## Computed transverse speed of sound, shear modulus, minimum optical phonon frequency and Poisson's ratio of crystals of space group Amm2 that contain nitrogen

For 10 crystals of space group Amm2 that contain nitrogen we calculated the transverse speed of sound, shear modulus, minimum optical phonon frequency and Poisson's ratio with PET-OMat-S in UPET 0.3.1, and the results are gathered in the table below.

| crystal | transverse speed of sound (km/s) | shear modulus (GPa) | min. optical phonon at Γ (cm⁻¹) | Poisson's ratio |
|---|---|---|---|---|
| B4PN3 | 8.3 | 225.0 | 262.82 | 0.170 |
| TaNb2CN2 | 4.4 | 197.2 | 177.79 | 0.234 |
| Ta2NbCN2 | 3.8 | 168.9 | 161.85 | 0.257 |
| TiNb2CN2 | 4.9 | 165.9 | 206.31 | 0.241 |
| Ta2MoCN2 | 3.7 | 162.9 | 166.08 | 0.273 |
| Nb3CN2 | 4.5 | 148.0 | 192.11 | 0.269 |
| Ti3Nb2VN6 | 4.6 | 138.2 | 150.49 | 0.288 |
| HfTi3N2 | 3.9 | 108.9 | 62.30 | 0.261 |
| ZrHf3N2 | 2.9 | 96.7 | 45.19 | 0.276 |
| Al4PN3 | 5.1 | 77.4 | 165.03 | 0.267 |

Looking at the minimum optical phonon frequency, the values span from 45.19 cm⁻¹ for ZrHf3N2 to 262.82 cm⁻¹ for B4PN3. Crystals with a higher minimum optical phonon frequency mostly have a higher shear modulus as well, although the trend is not strict. The tendency does not hold for Nb3CN2 and Ta2NbCN2. Although the minimum optical phonon frequency of Nb3CN2 is higher (192.11 cm⁻¹ against 161.85 cm⁻¹), its shear modulus is lower than that of Ta2NbCN2 (148.0 GPa against 168.9 GPa). Ta2NbCN2 and Al4PN3 match closely in minimum optical phonon frequency (161.85 cm⁻¹ versus 165.03 cm⁻¹) but are well apart in shear modulus, where Ta2NbCN2 has 168.9 GPa and Al4PN3 has 77.4 GPa.